For 15 crystals that contain lead, the mean nearest-neighbour distance and density given below were calculated with LDA using the unnamed plane-wave code. The mean atomic mass is determined by the formula and is independent of the calculations.

| crystal | mean nearest-neighbour distance (Å) | density (g/cm³) | mean atomic mass (u) |
|---|---|---|---|
| SrCaTi4Pb2O12 (I4/mmm) | 2.078 | 6.697 | 46.28 |
| LaZrAlPbO6 (F-43m) | 2.068 | 7.761 | 56.03 |
| BaZr2PbO6 (Pmm2) | 2.162 | 7.289 | 62.30 |
| BaPbO3 (Imma) | 2.246 | 8.589 | 78.51 |
| CsPbCl3 (cubic perovskite) | 2.993 | 4.388 | 89.29 |
| CdPbS2 (P4/mmm) | 2.796 | 7.232 | 95.93 |
| TiSnPbC (Pmm2) | 2.243 | 7.649 | 96.45 |
| Cs2Pb2Br3Cl3 (Pmmm) | 3.033 | 4.722 | 102.63 |
| SiGeSnPb (Pmm2) | 2.544 | 6.299 | 106.66 |
| TaPbS2 (P6_3/mmc) | 2.552 | 9.043 | 113.07 |
| Cd2Pb2Se3S (I4/mmm) | 2.848 | 7.873 | 113.52 |
| CsPbBr3 (cubic perovskite) | 3.130 | 4.984 | 115.96 |
| Cs2Pb2I3Cl3 (Pmmm) | 3.100 | 4.865 | 116.73 |
| Ge2Pb2Te3Se3 (Cm) | 2.747 | 7.444 | 117.94 |
| PbS (rock salt) | 2.922 | 7.961 | 119.63 |

The mean nearest-neighbour distance is largest for CsPbBr3, with 3.130 Å, and smallest for LaZrAlPbO6, with 2.068 Å. On the whole, the mean nearest-neighbour distance increases with the mean atomic mass, though the trend admits exceptions. Take TaPbS2 and CsPbCl3. The mean atomic mass of TaPbS2 is higher, 113.07 u against 89.29 u, but its mean nearest-neighbour distance, 2.552 Å, is smaller than that of CsPbCl3, 2.993 Å.

As is usual for LDA, the volumes come out slightly too small and the densities correspondingly slightly too large. Calculations of this kind do not establish whether all of these crystals can be synthesized, and some of them exist only as theoretical structures.